## Computed band gap and formation energy for crystals that contain oxygen

For 13 crystals that contain oxygen, the table gives the band gap and formation energy as calculated with r2SCAN+rVV10 in the unnamed plane-wave code.

```
crystal             band gap (eV)  formation energy (eV/atom)
SrHf2PbO6 (Imm2)             3.92                       -3.26
CaHf2PbO6 (P4/mmm)           3.49                       -3.15
Ca2TiSnO6 (Fm-3m)            3.68                       -2.92
NaLiTaNbO6 (R3)              3.75                       -2.86
Ba3SrO4 (Pm-3m)              2.41                       -2.85
HfCdO3 (R-3)                 3.58                       -2.80
ZrTi2Pb3O9 (P-3m1)           2.44                       -2.64
SrCaSn2O6 (I-42m)            2.89                       -2.54
SnSiO4 (Immm)                3.13                       -2.31
MgZrGe2O5 (P3m1)             1.30                       -2.06
MgZn4O5 (I-4m2)              1.52                       -1.90
ZnPbO2 (P4mm)                1.74                       -1.21
Cu3AgO2 (R-3m)               0.93                       -0.43
```

No crystal in the table exceeds the band gap of SrHf2PbO6 (3.92 eV), and none falls below that of Cu3AgO2 (0.93 eV). The band gap and the formation energy tend to move in opposite directions across the table. An exception is SnSiO4: its band gap is larger than that of Ba3SrO4 (3.13 eV against 2.41 eV), yet its formation energy is higher (-2.31 eV/atom against -2.85 eV/atom). The 3 crystals that contain hafnium have a mean band gap of 3.66 eV, the others one of 2.38 eV.